Defect formation energy, outward shift of the neighbours and maximum shift of a host atom, calculated for point defects in crystals that contain yttrium

Listed below are defect formation energy, outward shift of the neighbours and maximum shift of a host atom of 7 point defects in crystals that contain yttrium. All values were calculated with PET-OMat-S using UPET.

<table>
<tr><th>crystal</th><th>crystal structure</th><th>defect</th><th>defect formation energy (eV)</th><th>mean outward shift of neighbours (Å)</th><th>max. shift of a host atom (Å)</th></tr>
<tr><td>YAl2InN4</td><td>P3m1</td><td>Y vacancy, +3% biaxial strain in the (0001) plane, cell of 31 atoms</td><td>8.80</td><td>0.305</td><td>1.15</td></tr>
<tr><td>Y2Sc3N5</td><td>C2/m</td><td>N-on-Sc antisite (site 2 of 2), cell of 30 atoms</td><td>8.33</td><td>0.139</td><td>0.22</td></tr>
<tr><td>YScAlN3</td><td>Cm</td><td>Y vacancy (site 2 of 2), cell of 23 atoms</td><td>7.80</td><td>0.078</td><td>0.18</td></tr>
<tr><td>Y2CS</td><td>R-3m</td><td>Y vacancy, cell of 27 atoms</td><td>6.57</td><td>0.147</td><td>0.24</td></tr>
<tr><td>YAl2N3</td><td>Cmc2_1</td><td>N vacancy (3-fold site), cell of 35 atoms</td><td>3.74</td><td>-0.022</td><td>0.08</td></tr>
<tr><td>Y2CuAuSb4</td><td>P-4m2</td><td>Cu-on-Y antisite, cell of 32 atoms</td><td>3.57</td><td>-0.008</td><td>0.22</td></tr>
<tr><td>YAl3</td><td>P6_3/mmc</td><td>Al vacancy, cell of 23 atoms</td><td>1.34</td><td>-0.008</td><td>0.04</td></tr>
</table>

Crystals with a larger maximum shift of a host atom mostly have a larger outward shift of the neighbours as well. The Cu-on-Y antisite in Y2CuAuSb4 and the Y vacancy in YScAlN3 go against this tendency. The maximum shift of a host atom of the Cu-on-Y antisite in Y2CuAuSb4 is 0.22 Å and that of the Y vacancy in YScAlN3 is 0.18 Å, but the outward shift of the neighbours of the Cu-on-Y antisite in Y2CuAuSb4, -0.008 Å, is smaller than that of the Y vacancy in YScAlN3, 0.078 Å. The Y vacancy in YAl2InN4 has the largest outward shift of the neighbours in the table, 0.305 Å. The smallest belongs to the N vacancy in YAl2N3, with -0.022 Å. Energies are given for neutral defects, with the pure elements as the source and sink of atoms.